The table lists the maximum gap near the Fermi level, distance to the site's neighbours and change in volume per atom of 13 point defects in crystals that contain zinc, calculated with PBE in GPAW 26.7.0.

```
crystal	crystal structure	defect	max. gap near the Fermi level (eV)	mean distance to neighbours (Å)	change in volume (%)
MgZnSe2	R-3m	In-doped, cell of 28 atoms	0.214	2.79	2.3
Li2ZnCdP2	R3m	25% Bi	0.257	2.99	4.5
ZnTe	R3m	12.5% Cl, +2% biaxial strain in the (111) plane	0.465	2.72	-0.4
Zn2CdSe3	P3m1	Cl-doped, cell of 24 atoms	0.591	2.69	2.2
ZnCdSe2	P3m1	I-doped, cell of 36 atoms	0.618	2.96	2.7
ZnIn2Se4	I-42m	10% Si	0.814	2.34	-0.7
Zn2TeSe	P-4m2	As-doped, cell of 32 atoms	0.860	2.42	-1.6
ZnCd2S3	P3m1	Mn-doped, cell of 24 atoms	0.947	2.45	0.5
ZnSe	wurtzite	16.7% Al, +2% biaxial strain in the (0001) plane	1.122	2.47	1.5
MgZnO2	P-4m2	25% In, +2% biaxial strain in the (001) plane	1.133	2.12	4.9
CdZnS2	P3m1	Mg-doped, cell of 36 atoms	1.403	2.49	0.7
Mg3ZnO4	Pm-3m	In-doped, cell of 32 atoms	1.553	2.22	4.3
ZnS	wurtzite	P-doped, cell of 36 atoms	1.893	2.32	0.1
```

Li2ZnCdP2 with 25% Bi shows the largest distance to the site's neighbours, 2.99 Å, while MgZnO2 with 25% In shows the smallest distance to the site's neighbours, 2.12 Å. In most cases, a larger maximum gap near the Fermi level goes with a smaller distance to the site's neighbours. Mg-doped CdZnS2 and ZnIn2Se4 with 10% Si run against this tendency: Mg-doped CdZnS2 has the larger maximum gap near the Fermi level (1.403 eV against 0.814 eV), yet its distance to the site's neighbours is larger (2.49 Å against 2.34 Å). One more deviation occurs between I-doped ZnCdSe2 and ZnTe with 12.5% Cl. Despite the larger maximum gap near the Fermi level of I-doped ZnCdSe2 (0.618 eV, compared with 0.465 eV for ZnTe with 12.5% Cl), its distance to the site's neighbours is larger: 2.96 Å against 2.72 Å. Averaged over the 5 crystals that contain cadmium, the distance to the site's neighbours is 2.72 Å, against 2.42 Å for the rest.